## Calculated density of states near the Fermi level and volume per atom of crystals that contain iridium

The table below gives the density of states near the Fermi level and volume per atom of 9 crystals that contain iridium. I calculated all values with optB88-vdW in SIESTA 5.4.2.

```
crystal	structure	DOS within 0.2 eV of the Fermi level (states/eV per atom)	volume per atom (Å³)
Zr2Ir	I4/mcm	1.232	20.266
IrSi2	fluorite	0.371	15.984
Pt3IrSi3Ge	Pm	0.273	15.846
Pd3IrSi3Ge	Pm	0.246	15.657
Ti3Ir3SiGe2	P3	0.660	15.500
PtIrW2	Pmm2	0.510	15.386
K2IrF6	P-3m1	0.741	14.220
AlNiPtIr	R3m	0.974	14.147
IrO2	fluorite	0.464	10.101
```

The density of states near the Fermi level does not follow the volume per atom in any evident way here. The density of states near the Fermi level is highest for Zr2Ir and lowest for Pd3IrSi3Ge, with values of 1.232 states/eV per atom and 0.246 states/eV per atom. A similar volume per atom need not mean a similar density of states near the Fermi level. Pd3IrSi3Ge and Ti3Ir3SiGe2 have volumes per atom of 15.657 Å³ and 15.500 Å³, but densities of states near the Fermi level of 0.246 states/eV per atom and 0.660 states/eV per atom.